So what we're looking at is volume per atom, elastic constant C13, elastic constant C33 and minimum optical phonon frequency for 16 crystals that contain molybdenum, all calculated with PET-OMat-S in UPET.

```
crystal	volume per atom (Å³)	C13 (GPa)	C33 (GPa)	min. optical phonon at Γ (cm⁻¹)
V5MoN6 (P-6m2)	8.884	170	846.5	105.4
CrMoCN (P-6m2)	9.223	215	814.9	124.3
VMo3N4 (P-3m1)	9.763	203	743.2	125.7
RuMoN2 (P-3m1)	9.920	240	585.8	-227.2
W3Mo2N5 (P-6m2)	10.297	255	580.3	50.3
W2MoO9 (P4/mmm)	14.206	32	567.6	-319.1
W3Mo4 (R-3m)	16.419	197	485.7	28.6
TiMoSi2 (P-6m2)	14.999	120	340.5	176.7
NbMoN2 (R-3m)	10.568	273	316.7	-242.3
Ru3Mo3SiGe2 (P-6)	14.737	172	316.6	55.8
Pt2IrMo3Si3 (P3m1)	17.083	144	284.8	33.3
TiMoC (I4_1md)	12.936	121	256.9	147.5
TiMoN (I4_1md)	12.373	141	235.2	121.8
NbAl10Mo (P312)	15.812	62	228.5	152.0
Ga3Mo2 (P4/m)	15.535	122	210.3	104.8
Sr2CdMoS6 (I4/m)	22.870	44	90.1	-111.9
```

There's a tendency here in the other direction. Where the volume per atom is larger, the elastic constant C33 is usually lower. If you compare W3Mo4 with TiMoN, it goes against the trend. W3Mo4 has the larger volume per atom (16.419 Å³ against 12.373 Å³), and still its elastic constant C33 (485.7 GPa) is higher than that of TiMoN (235.2 GPa).

So how do we read the negative entries? They are imaginary frequencies written with a minus sign, and any imaginary frequency means the structure is unstable in this form.